Calculations with revPBE in GPAW supply the band gaps of 8 crystals of space group R3m that contain selenium, which the following table sets side by side. The structures come from an earlier relaxation with PBEsol. The mean atomic mass does not come from the calculations. It follows directly from the chemical formula.

```
crystal    mean atomic mass (u)  band gap (eV)
CrCdSe2                      81            0.0
GaCuSeO                      57            0.0
ZnPbSeS                      96            0.0
Cd2TeSe                     108            0.4
ZnHgSeS                      94            0.4
CdPbSeS                     108            0.6
MgPbSeS                      86            0.8
Zn4CdSeS4                    58            1.6
```

Similar mean atomic masses do not guarantee similar band gaps. GaCuSeO has 57 u and 0.0 eV, while Zn4CdSeS4 has 58 u and 1.6 eV. This set of crystals reveals no clear connection between the mean atomic mass and the band gap.